### Minimum optical phonon frequency and maximum zone-centre phonon frequency without LO shift of crystals of three elements

The table below lists the minimum optical phonon frequency and maximum zone-centre phonon frequency without LO shift of 11 crystals of three elements, calculated with PET-OMat-S in UPET.

| crystal | min. optical phonon at Γ (cm⁻¹) | max. phonon at Γ, no LO shift (cm⁻¹) |
|---|---|---|
| CsPbF3 (cubic perovskite) | 25.35 | 150.76 |
| RuPbP2 (R3m) | 41.46 | 366.98 |
| LiIn3Pt2 (R3m) | 41.47 | 258.40 |
| Mn6NiPt5 (Pmmm) | 48.15 | 256.51 |
| LiAlSe2 (R3m) | 59.28 | 454.90 |
| Ba2PbO4 (I4/mmm) | 59.41 | 519.43 |
| CaEuAl8 (Cmmm) | 70.86 | 386.74 |
| MgTa11Si8 (P4/m) | 91.37 | 454.41 |
| Si10GeC (Cm) | 93.07 | 622.87 |
| CoRuB2 (I-4m2) | 93.28 | 700.99 |
| Ga3AlN4 (P3m1) | 109.61 | 746.66 |

A higher maximum zone-centre phonon frequency without LO shift tends to come with a higher minimum optical phonon frequency in this table. It does not hold for RuPbP2 and Mn6NiPt5. Here the crystal with the higher maximum zone-centre phonon frequency without LO shift, RuPbP2 (366.98 cm⁻¹ against 256.51 cm⁻¹), is also the one whose minimum optical phonon frequency is lower (41.46 cm⁻¹ against 48.15 cm⁻¹). The same break in the trend shows up for LiAlSe2 and CaEuAl8. Although LiAlSe2 has the higher maximum zone-centre phonon frequency without LO shift of the two (454.90 cm⁻¹ versus 386.74 cm⁻¹), its minimum optical phonon frequency (59.28 cm⁻¹) is lower than that of CaEuAl8 (70.86 cm⁻¹). Of all the crystals listed, Ga3AlN4 comes out with the highest minimum optical phonon frequency (109.61 cm⁻¹), while CsPbF3 has the lowest (25.35 cm⁻¹).